# Heat capacity at 300 K, transverse speed of sound and bulk modulus for a set of crystals of the Cu3Au type that contain copper

The following table gathers 9 crystals of the Cu3Au type that contain copper, together with their heat capacity at 300 K, transverse speed of sound and bulk modulus as calculated at the PET-OMAD-S level in UPET. Keep in mind that the mean atomic mass needs no calculation at all: the formula alone determines it.

```
crystal  isobaric heat capacity at 300 K (J/(K·mol of atoms))  transverse speed of sound (km/s)  bulk modulus (GPa)  mean atomic mass (u)
CuRh3                                                    24.1                              2.95                 247                    93
Al3Cu                                                    23.2                              2.88                  85                    36
AlCu3                                                    24.5                              2.60                 137                    54
CuIr3                                                    24.5                              2.45                 297                   160
Cu3Ir                                                    24.2                              2.22                 195                    96
Cu3Pt                                                    24.4                              2.14                 185                    96
CuPd3                                                    24.4                              2.05                 180                    96
Cu3Au                                                    24.8                              1.96                 151                    97
Cu3Sn                                                    25.6                              1.93                 113                    77
```

As a rule, though not without exceptions, the crystals whose transverse speed of sound is higher are those whose heat capacity at 300 K is lower. Not every pair follows the trend. Compare AlCu3 and Cu3Ir: the transverse speed of sound is 2.60 km/s for AlCu3 and 2.22 km/s for Cu3Ir, while the heat capacity at 300 K is 24.5 J/(K·mol of atoms) and 24.2 J/(K·mol of atoms), so here the heat capacity at 300 K is higher for the crystal whose transverse speed of sound is higher.

Another counterexample is found in CuIr3 and Cu3Pt, since CuIr3 has the higher transverse speed of sound of the two (2.45 km/s, compared with 2.14 km/s for Cu3Pt) and yet its heat capacity at 300 K, 24.5 J/(K·mol of atoms), is higher than the 24.4 J/(K·mol of atoms) of Cu3Pt. The heat capacity at 300 K is highest for Cu3Sn, at 25.6 J/(K·mol of atoms), and lowest for Al3Cu, at 23.2 J/(K·mol of atoms).